GPAW was used with LDA to calculate the effective electron masses of 6 crystals that contain chlorine. The table gives the results. Relaxation of the structures was done first, with PBE+D3(BJ). The mean atomic mass is not a calculated result. It follows from the formula.

| crystal | structure | mean atomic mass (u) | electron mass (mₑ) |
|---|---|---|---|
| HfCl4 | P2/c | 64 | 2.56 |
| SiPCl | Ima2 | 32 | 0.68 |
| GaCuCl4 | P2/m | 46 | 0.65 |
| MgZnCl4 | P2/m | 39 | 0.43 |
| AlCuCl4 | P2/m | 39 | 0.43 |
| Ga4N3Cl3 | Cm | 43 | 0.30 |

The effective electron mass is largest for HfCl4 and smallest for Ga4N3Cl3. The values are 2.56 mₑ and 0.30 mₑ. Knowing the mean atomic mass of a crystal in this table says little about its effective electron mass.